**Films with (001) faces: mean nearest-neighbour distance and surface energy**

The mean nearest-neighbour distance and surface energy of 17 films with (001) faces were calculated with SevenNet-l3i5 in SevenNet and are gathered in the table that follows.

| crystal | crystal structure | film | mean nearest-neighbour distance (Å) | surface energy (J/m²) |
|---|---|---|---|---|
| Ir(001) | fcc | 21.1 Å | 2.710 | 2.712 |
| ZrHfO4(001) | P2_1 | 10.5 Å | 2.051 | 2.166 |
| MoSi2(001) | I4/mmm | 15.6 Å | 2.624 | 1.660 |
| HfTa2Ge6(001) | C222 | 6.8 Å | 2.711 | 1.528 |
| AlPd(001) | P2_13 | 9.8 Å | 2.546 | 1.278 |
| ZrN(001) | rock salt | 4.6 Å | 2.178 | 1.247 |
| SrMgO2(001) | Pnma | 10.8 Å | 2.122 | 0.988 |
| SrZrO3(001) | Pnma | 5.8 Å | 2.111 | 0.942 |
| TiO2(001) | Pbcn | 9.8 Å | 1.830 | 0.893 |
| AlGaO3(001) | C2/m | 5.6 Å | 1.793 | 0.781 |
| CoNiSiGe(001) | P2_1 | 9.1 Å | 2.335 | 0.779 |
| LuNbO4(001) | P2/c | 5.2 Å | 1.940 | 0.736 |
| SrSi(001) | Cmcm | 8.1 Å | 2.816 | 0.595 |
| NaBiO2(001) | C2/c | 4.8 Å | 2.158 | 0.245 |
| Sn(001) | P6/mmm | 8.1 Å | 3.048 | 0.196 |
| CuS2(001) | Pa-3 | 11.6 Å | 2.166 | 0.136 |
| AgBr(001) | rock salt | 8.8 Å | 2.888 | 0.101 |

No consistent pattern links the mean nearest-neighbour distance to the surface energy among these crystals. A near match in surface energy (0.781 J/m² for AlGaO3(001), 0.779 J/m² for CoNiSiGe(001)) does not carry over to the mean nearest-neighbour distance, which is 1.793 Å for AlGaO3(001) and 2.335 Å for CoNiSiGe(001).